The table lists minimum direct gap, electron affinity and ionisation energy for 9 films that contain silicon, calculated with r2SCAN in VASP. All structures were relaxed with PBEsol before these calculations.

| crystal | crystal structure | film | minimum direct gap (eV) | electron affinity (eV) | ionisation energy (eV) |
|---|---|---|---|---|---|
| Lu2Si2O7(110) | C2/m | 5.3 Å | 4.23 | 2.56 | 6.765 |
| SiGeSn(100) | Imm2 | 4.1 Å, H-capped | 2.09 | 2.97 | 5.062 |
| Si2N2O(010) | Cmc2_1 | 11.0 Å | 3.81 | 3.18 | 6.845 |
| Si2GeSn(11-20) | R3m | 8.2 Å, H-capped | 1.36 | 3.40 | 4.763 |
| SrAl2Si2(11-20) | P-3m1 | 10.4 Å | 0.61 | 3.43 | 3.694 |
| Si3Ge(001) | P2/m | 20.1 Å, H-capped | 0.75 | 3.73 | 4.478 |
| ZrSiSO3(110) | – | 9 Å, S at the surface | 2.64 | 4.27 | 6.737 |
| MgSiAs2(110) | I-42d | 8.4 Å | 1.10 | 4.33 | 5.415 |
| SiGeN2O(010) | Cm | 4.5 Å | 1.24 | 5.38 | 6.542 |

The ionisation energy is highest for Si2N2O(010), at 6.845 eV, and lowest for SrAl2Si2(11-20), at 3.694 eV. Across the table, minimum direct gaps and ionisation energies mostly rise together.

Not every pair follows the rule. The minimum direct gap of SiGeSn(100) is larger than that of SiGeN2O(010), 2.09 eV against 1.24 eV, yet its ionisation energy, 5.062 eV, is lower than that of SiGeN2O(010), 6.542 eV. The 4 crystals that contain oxygen have a mean ionisation energy of 6.722 eV, the rest 4.682 eV.